The density, volume per atom and density of states near the Fermi level of 7 crystals that contain carbon were calculated with PBEsol in VASP and are listed below.

```
crystal            density (g/cm³)  volume per atom (Å³)  DOS within 0.2 eV of the Fermi level (states/eV per atom)
TaNbC (P2/m)                  11.5                 13.72                                                        0.3
HfTa2W2C5 (C2/m)              14.8                 10.87                                                        0.3
Hf5As4C (R-3m)                11.3                 17.68                                                        0.4
GeC (rock salt)                6.9                 10.25                                                        0.4
HfVCN (I-4m2)                 10.2                 10.40                                                        0.4
CrAlWC (P6_3mc)                9.5                 12.02                                                        0.7
Zr2TaC (P6_3/mmc)              9.3                 16.83                                                        0.9
```

The density tends to be lower where the density of states near the Fermi level is higher. This does not hold for CrAlWC and GeC. The density of states near the Fermi level of CrAlWC, 0.7 states/eV per atom, exceeds the 0.4 states/eV per atom of GeC, but the density of CrAlWC is higher: 9.5 g/cm³ against 6.9 g/cm³.